Calculated minimum direct gaps of crystals that contain phosphorus

For 12 crystals that contain phosphorus, the minimum direct gaps were calculated with LDA using ABINIT 10.8.3. The results are collected in the following table. All calculations start from geometries relaxed with PBEsol. The column for mean atomic mass requires no calculation of the kind described above. It is determined by the formula.

| crystal | mean atomic mass (u) | minimum direct gap (eV) |
|---|---|---|
| GaPO4 (P3_121) | 27.45 | 4.62 |
| LiPO3 (R-3c) | 17.18 | 4.24 |
| AlP (zinc blende) | 28.98 | 3.05 |
| K2TaPO6 (Fm-3m) | 38.61 | 2.84 |
| Al3AsP2 (P3m1) | 36.30 | 2.28 |
| AlGa2P3 (I-4m2) | 43.23 | 1.65 |
| Ga3P2N (Cmc2_1) | 47.52 | 1.60 |
| Al2BP3 (P3m1) | 26.28 | 1.22 |
| MgSiP2 (I-42d) | 28.58 | 1.15 |
| AlIn2P3 (I-4m2) | 58.26 | 1.15 |
| K4HgP2 (R-3m) | 59.85 | 0.95 |
| GaInP2 (P3m1) | 61.62 | 0.50 |

GaPO4 shows the largest minimum direct gap, 4.62 eV, whereas GaInP2 shows the smallest, 0.50 eV. A higher mean atomic mass generally goes together with a smaller minimum direct gap in this table. K2TaPO6 and Al2BP3 run against this tendency. K2TaPO6 has the higher mean atomic mass of the two (38.61 u against 26.28 u), yet its minimum direct gap is larger (2.84 eV against 1.22 eV).